Results for crystals that contain iron: Fermi velocity, maximum atomic spin moment, minimum optical phonon frequency and degree of spin polarisation near the Fermi level

In this table you will find 8 crystals that contain iron. I computed their Fermi velocity, maximum atomic spin moment, minimum optical phonon frequency and degree of spin polarisation near the Fermi level with LDA, running SIESTA 5.4.2.

| crystal | structure | mean Fermi velocity (×10⁵ m/s) | max. spin moment of an atom (μB) | min. optical phonon at Γ (cm⁻¹) | degree of spin polarisation (%) |
|---|---|---|---|---|---|
| Mn2FeNi | P4/mmm | 2.075 | 2.42 | 215 | 14.9 |
| Mn2FeSb | F-43m | 1.500 | 2.61 | 203 | 93.0 |
| FeW3 | Fm-3m | 3.114 | 1.76 | 157 | 25.3 |
| FeCo2Ni | P2/m | 2.630 | 2.36 | 141 | 28.3 |
| FeOs2Sn | Heusler | 2.773 | 2.78 | 138 | 9.0 |
| Fe2CoPd | P4/mmm | 3.409 | 2.59 | 136 | 44.2 |
| Fe2PdPt | Pmmm | 4.429 | 2.77 | 100 | 43.8 |
| FeNiPt2 | P2/m | 3.387 | 2.89 | 73 | 59.2 |

On the whole, crystals with a higher minimum optical phonon frequency have a lower Fermi velocity, though the rule is not strict. I would point to Mn2FeNi and Mn2FeSb as a case that goes against this. Although Mn2FeNi has the higher minimum optical phonon frequency (215 cm⁻¹, compared with 203 cm⁻¹), its Fermi velocity (2.075 ×10⁵ m/s) is higher than that of Mn2FeSb (1.500 ×10⁵ m/s). Of the crystals in the table, Fe2PdPt has the highest Fermi velocity (4.429 ×10⁵ m/s) and Mn2FeSb the lowest (1.500 ×10⁵ m/s).